### The Debye temperature, lattice parameter a and shear modulus of crystals of space group R-3

I used LAMMPS with rigid-ion Morse to calculate the Debye temperature, lattice parameter a and shear modulus for 15 crystals of space group R-3. The table gives the values I obtained.

\begin{tabular}{lrrr}
\hline
crystal & elastic Debye temperature (K) & a (Å) & shear modulus (GPa) \\
\hline
ZrNiO3 & 499.2 & 5.352 & 65 \\
ZnGeO3 & 581.3 & 4.936 & 88 \\
GeSn3O8 & 632.2 & 7.000 & 128 \\
MgSiO3 & 733.1 & 4.819 & 77 \\
Mg2TiSiO6 & 713.0 & 4.961 & 78 \\
ZrCoO3 & 460.1 & 5.384 & 55 \\
Zn2SiSnO6 & 418.5 & 5.054 & 45 \\
ZrSn3O8 & 642.2 & 7.293 & 134 \\
CaSnO3 & 496.0 & 5.474 & 64 \\
Li8GeO6 & 616.0 & 5.410 & 41 \\
SiSn3O8 & 616.2 & 6.919 & 112 \\
CaZrO3 & 522.5 & 5.581 & 61 \\
Ba2Zr2Ti3O12 & 460.0 & 5.391 & 56 \\
MgGeO3 & 670.9 & 4.959 & 91 \\
MgSnO3 & 520.1 & 5.282 & 69 \\
\hline
\end{tabular}

At the top of the range for Debye temperature is MgSiO3 with 733.1 K, and at the bottom is Zn2SiSnO6 with 418.5 K. In general I found that a higher shear modulus goes together with a higher Debye temperature, but not in every case. I noticed at least one case that does not fit. With 64 GPa, the shear modulus of CaSnO3 is higher than the 41 GPa of Li8GeO6, but the Debye temperature of CaSnO3 is lower, at 496.0 K against 616.0 K.